For this screening we calculated the band gap and effective hole mass of 9 crystals of three elements using PBE+D3(BJ) as implemented in Quantum ESPRESSO 7.5, and the results are collected in the table. Unlike the other columns, the mean atomic mass is taken straight from the formula.

```
crystal,band gap (eV),hole mass (mₑ),mean atomic mass (u)
InSb3S6 (R3m),0.423,0.70,67.25
AlCuBr4 (Cmmm),0.439,1.23,68.36
ZnHg2Se3 (C2),0.727,0.67,117.25
As2Se3S11 (P-1),0.802,1.32,46.21
ZnSnO2 (P4/nmm),1.305,0.66,54.02
SbAsI6 (R3),1.870,0.90,119.76
Cs2TeCl6 (Fm-3m),2.608,2.23,67.35
Sb3As5O12 (P1),3.239,2.85,46.59
Ba3CdF8 (Pm-3m),4.558,3.26,56.37
```

Ba3CdF8 stands out with the largest band gap in the table (4.558 eV), and InSb3S6 has the smallest band gap (0.423 eV). As a rule, though not without exceptions, a crystal with a larger band gap in this table also has a larger effective hole mass. Compare ZnSnO2 with AlCuBr4: the band gap is larger for ZnSnO2 (1.305 eV against 0.439 eV), while the effective hole mass is smaller (0.66 mₑ against 1.23 mₑ).